Calculated mean nearest-neighbour distance, ionisation energy and electron affinity of films that contain zinc

Below are 14 films that contain zinc with their mean nearest-neighbour distance, ionisation energy and electron affinity. The values come from calculations with PBE, run in Quantum ESPRESSO 7.5.

| crystal | crystal structure | film | mean nearest-neighbour distance (Å) | ionisation energy (eV) | electron affinity (eV) |
|---|---|---|---|---|---|
| ZnHg2Te3(010) | Imm2 | 13.8 Å | 2.736 | 4.99 | 4.47 |
| ZnCd2Te3(11-20) | P3m1 | 9.2 Å | 2.732 | 5.30 | 3.84 |
| ZnCdHgTe3(010) | Cm | 4.6 Å | 2.677 | 5.28 | 3.57 |
| ZnCdTe2(11-20) | R3m | 4.5 Å | 2.656 | 5.43 | 3.34 |
| ZnCd2Se2S(010) | Cm | 8.4 Å | 2.438 | 5.82 | 4.25 |
| Zn5TeSe2S2(100) | I-4m2 | 8.1 Å | 2.394 | 5.27 | 3.78 |
| Zn5Se2S3(11-20) | R3m | 7.9 Å | 2.334 | 6.02 | 3.73 |
| ZnS(11-20) | R3m | 9.6 Å | 2.308 | 6.13 | 3.69 |
| Ca4ZnO5(110) | I4/m | 21.1 Å | 2.254 | 3.61 | 1.34 |
| ZnSnN2(11-20) | R3m | 5.1 Å | 1.981 | 5.25 | 4.99 |
| Mg2ZnCdO4(11-20) | P3m1 | 8.4 Å | 1.977 | 5.66 | 4.07 |
| ZnO(110) | zinc blende | 8.2 Å | 1.944 | 5.98 | 4.72 |
| Mg3Zn2O5(100) | C2/m | 4.4 Å | 1.896 | 4.35 | 4.04 |
| ZnBeO2(110) | I-42d | 4.6 Å | 1.652 | 6.23 | 3.53 |

The ionisation energy and the mean nearest-neighbour distance show no clear relation here.